## Substitution energy, change in volume per atom and distance to the site's neighbours across zirconium-doped crystals

For 13 zirconium-doped crystals we now have substitution energy, change in volume per atom and distance to the site's neighbours, calculated at the PET-OMat-S level in UPET. They are all in the table.

| crystal | crystal structure | defect | substitution energy (eV) | change in volume (%) | mean distance to neighbours (Å) |
|---|---|---|---|---|---|
| SrAl4 | I4/mmm | Zr-doped, cell of 25 atoms | 1.672 | -3.965 | 3.4166 |
| Y | hcp | Zr-doped, cell of 36 atoms | 0.386 | -1.078 | 3.5115 |
| Nb | I4/mmm | Zr-doped, +1.5% biaxial strain in the (001) plane, cell of 32 atoms | 0.294 | 0.517 | 3.0959 |
| HfNbAlC | P-3m1 | Zr-doped, cell of 32 atoms | 0.090 | 0.252 | 2.2758 |
| ThAu | Cmcm | Zr-doped, cell of 24 atoms | 0.503 | -1.853 | 3.0532 |
| HfTaNbC3 | P3m1 | Zr-doped, cell of 24 atoms | -0.841 | 1.018 | 2.3032 |
| TiNiSn | half-Heusler | Zr-doped, cell of 24 atoms | -0.299 | 1.330 | 2.6204 |
| HfSi | Pnma | Zr-doped, cell of 32 atoms | -0.268 | 0.186 | 2.7679 |
| TiAl2 | I4_1/amd | Zr-doped, cell of 24 atoms | -0.081 | 1.826 | 2.8821 |
| Hf5VC2N4 | Cm | Zr-doped, cell of 36 atoms | 0.026 | 0.399 | 2.2848 |
| TiSi | Pnma | Zr-doped, cell of 32 atoms | -0.085 | 1.316 | 2.6966 |
| TiAlCoAg | P4mm | Zr-doped, −3.6% biaxial strain in the (001) plane, cell of 32 atoms | 0.291 | 0.824 | 2.8453 |
| HfO2 | P2_1/c | Zr-doped, cell of 24 atoms | 0.331 | 0.383 | 2.1692 |

There is a general tendency for a larger change in volume per atom to come with a lower substitution energy. Zr-doped TiAlCoAg and Zr-doped HfSi don't fit this. The change in volume per atom of Zr-doped TiAlCoAg is larger (0.824 % vs. 0.186 %), but its substitution energy of 0.291 eV is higher than the -0.268 eV of Zr-doped HfSi. Of all crystals in the table, Zr-doped TiAl2 has the largest change in volume per atom (1.826 %) and Zr-doped SrAl4 the smallest change in volume per atom (-3.965 %). Defect energies are for neutral defects, with atoms exchanged with the pure elements.